# Crystals of space group P6/mmm and their density and volume per atom

PBE calculations performed in VASP 6.6.1 provide the density and volume per atom of the 11 crystals of space group P6/mmm collected here. The mean atomic mass is not a result of the calculations but follows directly from the chemical formula.

```
crystal   density (g/cm³)  volume per atom (Å³)  mean atomic mass (u)
ScSi2O3               3.5                 11.79                    25
RbAl2O3               4.3                 12.20                    31
TiH                   3.3                 12.48                    24
Nb3BN2                6.7                 13.17                    53
ZrH                   4.8                 16.10                    46
W2Pb                 16.4                 19.44                   192
HfH                   7.1                 21.10                    90
In2S                  5.5                 26.42                    87
AlGa2Sb3              5.2                 28.15                    89
In3Se                 4.4                 39.98                   106
Sr3ZnGa2              3.1                 41.93                    78
```

- The volume per atom ranges from 11.79 Å³ for ScSi2O3 to 41.93 Å³ for Sr3ZnGa2.
- A larger volume per atom is, for most entries, accompanied by a higher mean atomic mass.
- Compared with W2Pb, Sr3ZnGa2 combines a larger volume per atom (41.93 Å³ versus 19.44 Å³) with a lower mean atomic mass (78 u versus 192 u), contrary to the tendency stated above.
- In the series TiH 12.48 Å³, ZrH 16.10 Å³, HfH 21.10 Å³, in which a single element is replaced by those below it in the same group, the volume per atom increases at every step.